### Lattice parameter a, minimum optical phonon frequency and maximum zone-centre phonon frequency without LO shift computed for crystals of space group P3m1 that contain phosphorus

Calculated values of lattice parameter a, minimum optical phonon frequency and maximum zone-centre phonon frequency without LO shift for 12 crystals of space group P3m1 that contain phosphorus follow. Method: PBEsol, program: SIESTA.

| crystal | a (Å) | min. optical phonon at Γ (cm⁻¹) | max. phonon at Γ, no LO shift (cm⁻¹) |
|---|---|---|---|
| AlGaPN | 3.47 | 111.2 | 536 |
| AlGaSbP | 4.11 | 49.7 | 420 |
| In3SbP2 | 4.32 | 34.5 | 312 |
| Zn2PI | 4.05 | 51.9 | 358 |
| B2PN | 2.89 | 266.1 | 989 |
| Al3BiSbP | 4.25 | 36.8 | 416 |
| In3SbAsP | 4.37 | 33.1 | 304 |
| GaInAsP | 4.09 | 48.7 | 319 |
| Al2PN | 3.47 | 139.0 | 638 |
| Al3AsP2 | 3.93 | 75.0 | 439 |
| GaInP2 | 4.01 | 58.9 | 353 |
| GaIn2As2P | 4.17 | 38.5 | 317 |

Of all entries, In3SbAsP reaches the largest lattice parameter a (4.37 Å), while B2PN has the smallest (2.89 Å). A higher minimum optical phonon frequency tends to go with a smaller lattice parameter a in this set. AlGaSbP and GaInAsP go against this: AlGaSbP has the higher minimum optical phonon frequency (49.7 cm⁻¹ against 48.7 cm⁻¹), yet its lattice parameter a is larger, 4.11 Å against 4.09 Å. 3 entries contain nitrogen. Their lattice parameter a averages 3.28 Å, compared with 4.14 Å for the others.